Densities computed for a set of crystals of space group C2/m that contain nitrogen

Using PBEsol in the unnamed code, we computed the densities of 12 crystals of space group C2/m that contain nitrogen. The table summarizes these results. We list the mean atomic mass for reference. It derives from the formula, not from the calculations.

```
crystal     mean atomic mass (u)  density (g/cm³)
ZrHf3N4                     85.3            12.32
Co2NF                       37.7             6.97
Ta5Cr2WN8                   81.5            13.66
Nb2VN3                      46.5             7.83
Ti5NbN6                     34.7             6.06
Nb2AlN3                     42.5             7.20
Ca3ZrHf2N6                  54.4             7.04
Hf6Al2CN                   115.1            11.47
ZrTi2Mo2N5                  44.9             7.38
Sc4In3N7                    44.5             6.28
Y3InN4                      54.7             6.53
Zr4CN3                      52.4             7.23
```

The density reaches its maximum of 13.66 g/cm³ for Ta5Cr2WN8. Its minimum, 6.06 g/cm³, belongs to Ti5NbN6. In most cases, the crystals with a higher density also have a higher mean atomic mass. An exception appears for ZrTi2Mo2N5 and Y3InN4. Their densities are 7.38 g/cm³ and 6.53 g/cm³, so the density of ZrTi2Mo2N5 is higher. Their mean atomic masses are 44.9 u and 54.7 u, so the mean atomic mass of ZrTi2Mo2N5 is lower. Density is mean atomic mass over volume per atom. For Y3InN4, the mean atomic mass is larger than for ZrTi2Mo2N5, but the volume per atom is also larger, 13.904 Å³ against 10.102 Å³. The volume difference dominates. Hence Y3InN4 is the less dense crystal. The trend likewise fails for Co2NF and Sc4In3N7. With 6.97 g/cm³ against 6.28 g/cm³, Co2NF has the higher density. The mean atomic mass of Co2NF (37.7 u) is still lower than that of Sc4In3N7 (44.5 u). Sc4In3N7 is less dense than Co2NF despite its heavier atoms. The reason is the volume per atom, which is 11.756 Å³ for Sc4In3N7 and 8.982 Å³ for Co2NF. Since density is the mean atomic mass divided by this volume, the extra room outweighs the extra mass. Averaged over the 3 crystals that contain hafnium, the density is 10.28 g/cm³. The other crystals give a mean of 7.68 g/cm³.

Calculations of this kind do not establish that each crystal can be made. Some of these crystals exist only on paper.